Computed mean nearest-neighbour distance and density of selected crystals of four elements

The table below lists the mean nearest-neighbour distance and density of 10 crystals of four elements, calculated with PET-OMat-S in UPET. Note the mean atomic mass column: it comes straight from the formula rather than from the calculations.

\begin{tabular}{lrrrr}
\hline
crystal & structure & mean nearest-neighbour distance (Å) & density (g/cm³) & mean atomic mass (u) \\
\hline
Sc3AlInN5 & C2/m & 2.176 & 5.13 & 34.7 \\
Ag2PtI3Br & Amm2 & 2.655 & 6.30 & 124.5 \\
Ga2InBSb4 & P3m1 & 2.570 & 5.48 & 94.0 \\
TiNb2MoN4 & P-3m1 & 2.199 & 7.59 & 48.2 \\
BaHfTi2O7 & Imma & 2.037 & 6.23 & 47.6 \\
Mg4Zn4Se3S5 & R3m & 2.424 & 3.42 & 47.2 \\
MnFe2Ni8Pd & P4mm & 2.505 & 8.93 & 61.9 \\
La2LuAlO6 & R-3 & 2.058 & 7.41 & 57.6 \\
La2MgSiO6 & R-3 & 1.971 & 6.25 & 42.6 \\
Sr2ZrSnO6 & P4/mmm & 2.232 & 5.61 & 48.1 \\
\hline
\end{tabular}

The mean atomic mass and the mean nearest-neighbour distance broadly move together. A crystal with a higher mean atomic mass will usually have a larger mean nearest-neighbour distance, though not always. The trend does not hold everywhere. Compare La2LuAlO6 and Mg4Zn4Se3S5, with a mean atomic mass of 57.6 u and 47.2 u respectively. Although La2LuAlO6 has the higher mean atomic mass, its mean nearest-neighbour distance of 2.058 Å is smaller than the 2.424 Å found for Mg4Zn4Se3S5. At the top of the range for mean nearest-neighbour distance is Ag2PtI3Br, with 2.655 Å. At the bottom is La2MgSiO6, with 1.971 Å.

Bear in mind that these calculations say nothing about whether every crystal here can be synthesised. Some are known only as computed structures.